In GPAW, we ran PBEsol calculations on 12 films that contain tin. The table holds the resulting minimum direct gap, electron affinity, ionisation energy and surface energy relative to the bulk and H2.

\begin{tabular}{lrrrrrr}
\hline
crystal & crystal structure & film & minimum direct gap (eV) & electron affinity (eV) & ionisation energy (eV) & surface energy against bulk and H2 (J/m²) \\
\hline
SiGe2Sn(010) & Fmm2 & 14.8 Å, H-capped & 0.38 & 4.059 & 4.33 & 0.5 \\
Si3Ge2Sn(010) & Imm2 & 8.1 Å, H-capped & 0.81 & 3.592 & 4.40 & 0.3 \\
SiGeSn(001) & C2/m & 10.6 Å, H-capped & 0.84 & 3.850 & 4.65 & 0.6 \\
SiSn(100) & Pmm2 & 10.5 Å, H-capped & 0.91 & 3.568 & 4.47 & 0.2 \\
Ge5Sn(11-20) & P3m1 & 8.2 Å, H-capped & 1.09 & 3.666 & 4.44 & 0.3 \\
SiGe4Sn(11-20) & P3m1 & 8.2 Å, H-capped & 1.12 & 3.561 & 4.49 & 0.3 \\
Si2Sn(100) & Imma & 4.0 Å, H-capped & 1.33 & 3.520 & 4.85 & 0.2 \\
Ge2SnC3(010) & Imm2 & 10.0 Å, H-capped & 1.84 & 2.451 & 4.28 & -0.3 \\
Ge2Sn(11-20) & P3m1 & 4.2 Å, H-capped & 1.92 & 3.310 & 4.89 & 0.4 \\
Si4GeSn(010) & Cm & 4.0 Å, H-capped & 1.95 & 3.044 & 4.99 & 0.2 \\
GeSn(11-20) & wurtzite & 4.3 Å, H-capped & 2.65 & 2.969 & 5.34 & 0.4 \\
SnC(11-20) & wurtzite & 3.6 Å, H-capped & 4.01 & 1.800 & 5.45 & -0.2 \\
\hline
\end{tabular}

- Crystals with a larger electron affinity tend to have a smaller minimum direct gap.
- Not every pair fits. Take Si4GeSn(010) (electron affinity 3.044 eV, minimum direct gap 1.95 eV) and Ge2SnC3(010) (electron affinity 2.451 eV, minimum direct gap 1.84 eV): Si4GeSn(010) has the larger electron affinity, yet its minimum direct gap is larger.
- The 7 crystals that contain silicon have a mean minimum direct gap of 1.05 eV, the others one of 2.30 eV.
- Of all crystals in the table, SnC(11-20) has the largest minimum direct gap (4.01 eV), and SiGe2Sn(010) has the smallest minimum direct gap (0.38 eV).